## Computed band gap, bulk modulus and density of crystals of space group R-3m

The table lists band gap, bulk modulus and density for 10 crystals of space group R-3m. All values were calculated with PBE in VASP.

```
crystal,band gap (eV),bulk modulus (GPa),density (g/cm³)
AlIn,0.000,47,5.28
KYF4,7.112,49,3.42
NaAsF4,3.894,58,3.66
MgAl2As2,0.000,60,3.45
Al2AsP,0.000,91,3.80
TiZn,0.000,93,5.88
Ti2Si,0.000,101,3.92
BP,0.783,159,2.94
Y2ScAlN4,0.312,179,5.14
Ti2NbB6,0.000,267,5.28
```

Ti2NbB6 and AlIn mark the two ends of the range in bulk modulus, with 267 GPa and 47 GPa. No clear trend links density to bulk modulus in this set. Split by whether they contain titanium, the crystals differ in mean bulk modulus: 154 GPa for those 3, 92 GPa for the others.

PBE usually gives volumes slightly larger than measured, and so densities slightly too low.